Collected here are the minimum direct gaps of 13 crystals that contain indium, as obtained from G0W0@r2SCAN calculations in VASP. Prior to the calculations reported here, each structure was relaxed with r2SCAN. Derived from the formula alone, the mean atomic mass is not a calculated result.

```
crystal                mean atomic mass (u)  minimum direct gap (eV)
YSc2In2N5 (R-3m)                       47.8                      2.0
Sc2GaInN4 (C2/m)                       41.3                      3.0
LiInO2 (I4_1/amd)                      38.4                      4.2
AlInAs2 (P3m1)                         72.9                      1.5
InP (P4_2/mnm)                         72.9                      1.5
Sc2In2BN5 (R3m)                        40.0                      2.2
AlGa4In3P8 (Pm)                        56.1                      1.8
InSe (Pnnm)                            96.9                      2.1
Sc2AlIn2N5 (R3m)                       41.7                      2.7
Sc2GaIn2N5 (R3m)                       45.9                      2.3
InP (zinc blende)                      72.9                      1.3
TiInAu (half-Heusler)                 119.9                      1.4
YSc2InN4 (C2/m)                        43.7                      2.1
```

Where the minimum direct gap is larger, the mean atomic mass is mostly lower. Against this trend, InSe has a larger minimum direct gap than AlGa4In3P8 (2.1 eV and 1.8 eV), but a mean atomic mass that is higher, 96.9 u as opposed to 56.1 u. Taken on their own, the 3 crystals that contain phosphorus give a mean minimum direct gap of 1.5 eV, against 2.4 eV for the rest. Among these crystals, the largest minimum direct gap belongs to LiInO2 (4.2 eV) and the smallest minimum direct gap to InP (zinc blende) (1.3 eV).

It should be kept in mind that such calculations say nothing about whether every one of these crystals can be made. Some exist only on paper.